# Crystals of space group P6_3/mcm: volume per atom, density of states near the Fermi level and lattice parameter c

The table below gives calculated volume per atom, density of states near the Fermi level and lattice parameter c for 6 crystals of space group P6_3/mcm, obtained with PBE+D3(BJ) as implemented in GPAW. Mean atomic mass depends only on the formula, so it is listed as given rather than computed.

```json
[
  {"crystal": "MoBr3", "volume per atom (Å³)": 28.0, "DOS within 0.2 eV of the Fermi level (states/eV per atom)": 0.1, "mean atomic mass (u)": 84, "c (Å)": 5.9570},
  {"crystal": "RuBr3", "volume per atom (Å³)": 25.9, "DOS within 0.2 eV of the Fermi level (states/eV per atom)": 0.7, "mean atomic mass (u)": 85, "c (Å)": 5.8370},
  {"crystal": "Ba3B", "volume per atom (Å³)": 46.5, "DOS within 0.2 eV of the Fermi level (states/eV per atom)": 1.4, "mean atomic mass (u)": 106, "c (Å)": 7.1937},
  {"crystal": "Ba3C", "volume per atom (Å³)": 44.6, "DOS within 0.2 eV of the Fermi level (states/eV per atom)": 0.9, "mean atomic mass (u)": 106, "c (Å)": 7.2614},
  {"crystal": "Ba3Si", "volume per atom (Å³)": 53.2, "DOS within 0.2 eV of the Fermi level (states/eV per atom)": 1.5, "mean atomic mass (u)": 110, "c (Å)": 7.5337},
  {"crystal": "Ba3Ge", "volume per atom (Å³)": 53.3, "DOS within 0.2 eV of the Fermi level (states/eV per atom)": 1.6, "mean atomic mass (u)": 121, "c (Å)": 7.5577}
]
```

As a rule, though not without exception, a larger lattice parameter c is accompanied by a larger volume per atom in this set. One counter-example is Ba3C, whose lattice parameter c of 7.2614 Å is larger than the 7.1937 Å of Ba3B. Even so, its volume per atom is smaller, at 44.6 Å³ compared with 46.5 Å³. Along Ba3C 44.6 Å³, Ba3Si 53.2 Å³, Ba3Ge 53.3 Å³, where one element is swapped for its heavier group neighbour at each step, the volume per atom rises steadily. Ba3Ge has the largest volume per atom of all entries, at 53.3 Å³. At the other end is RuBr3, with 25.9 Å³.